Band gap and formation energy of crystals that contain phosphorus

This file covers 6 crystals that contain phosphorus. Their band gap and formation energy are results of calculations with PBE in Quantum ESPRESSO, not measured values. The column of mean atomic mass is computed from composition, not from the calculations.

| crystal | band gap (eV) | mean atomic mass (u) | formation energy (eV/atom) |
|---|---|---|---|
| Ga2AsP (C2/m) | 0.5 | 61 | -0.25 |
| Al5B2As5P2 (R3m) | 0.4 | 42 | -0.23 |
| Ag3PO4 (P-43n) | 0.2 | 52 | -1.03 |
| WP (NiAs type) | 0.0 | 107 | -0.34 |
| LaRu2P2 (I4/mmm) | 0.0 | 81 | -1.05 |
| Ga2In2SbP3 (R3m) | 0.0 | 73 | -0.22 |

The mean atomic mass and the band gap broadly move in opposite directions: where the mean atomic mass is higher, the band gap is usually smaller. The tendency does not hold for Ga2AsP and Al5B2As5P2. Although the mean atomic mass of Ga2AsP is higher (61 u compared with 42 u), its band gap, 0.5 eV, is larger than that of Al5B2As5P2, 0.4 eV.